Calculated mean nearest-neighbour distance, layer spacing and energy above the bulk of sheets that contain tellurium

Below are the mean nearest-neighbour distance, layer spacing and energy above the bulk of 16 sheets that contain tellurium. They were calculated with SevenNet-0+D3(BJ). The program was SevenNet 0.13.0.

| crystal | form | mean nearest-neighbour distance (Å) | layer spacing (Å) | energy above the bulk (J/m²) |
|---|---|---|---|---|
| Ga4TeSe3 | 2 layers | 2.47 | 8.33 | 0.3 |
| Ga2TeSe | 3 layers | 2.50 | 8.15 | 0.3 |
| CuTeBr | 2 layers | 2.50 | 5.45 | 0.4 |
| MoTeS | 5 layers | 2.51 | 6.36 | 0.7 |
| GaGeTe | 2 layers | 2.52 | 11.81 | 0.3 |
| GaInTe2 | 2 layers | 2.70 | 8.52 | 0.3 |
| In2TeSe | 3 layers | 2.76 | 8.57 | 0.3 |
| InTe | 3 layers | 2.83 | 8.69 | 0.3 |
| InBi2SbTe4S2 | 3 layers | 2.87 | 9.76 | 0.4 |
| Sb2Te2Se | 3 layers | 2.95 | 9.82 | 0.5 |
| InSb3Te5Se | 2 layers | 2.96 | 9.86 | 0.4 |
| BiSbTe2Se | 3 layers | 2.98 | 9.93 | 0.5 |
| BiSbTe3 | 2 layers | 3.05 | 10.13 | 0.4 |
| YBiTe3 | 2 layers | 3.05 | 10.24 | 0.4 |
| Bi2Te2Se | 2 layers | 3.05 | 10.00 | 0.4 |
| Bi2Te3 | 2 layers | 3.09 | 10.18 | 0.4 |

Where the layer spacing is larger, the mean nearest-neighbour distance is usually larger too. Compare GaGeTe with InSb3Te5Se. The layer spacing is larger for GaGeTe (11.81 Å against 9.86 Å). The mean nearest-neighbour distance is smaller for GaGeTe (2.52 Å against 2.96 Å). This runs against the tendency. Bi2Te3 has the largest mean nearest-neighbour distance in the table, at 3.09 Å. Ga4TeSe3 has the smallest, at 2.47 Å.